# Crystals that contain vanadium compared by elastic constant C11 and density

This brief covers 7 crystals that contain vanadium. For each, it gives elastic constant C11 and density. The values come from PET-OMAD-S calculations run in UPET.

\begin{tabular}{lrr}
\hline
crystal & C11 (GPa) & density (g/cm³) \\
\hline
VH2 (fluorite) & 206 & 4.878 \\
YVS4 (I4\_1/amd) & 101 & 3.177 \\
Ta2VMoC2 (P3m1) & 444 & 11.773 \\
VCr (CsCl type) & 340 & 7.192 \\
V2Al (I4/mmm) & 194 & 5.148 \\
V2WP3 (P-62c) & 292 & 7.844 \\
VMoC2 (P-3m1) & 549 & 7.387 \\
\hline
\end{tabular}

No crystal here exceeds Ta2VMoC2 in density, at 11.773 g/cm³. None falls below YVS4, at 3.177 g/cm³. The trend is positive. A higher density usually comes with a higher elastic constant C11. Not every pair fits. For Ta2VMoC2, the density is 11.773 g/cm³, higher than the 7.387 g/cm³ of VMoC2. Its elastic constant C11 of 444 GPa is lower than the 549 GPa of VMoC2.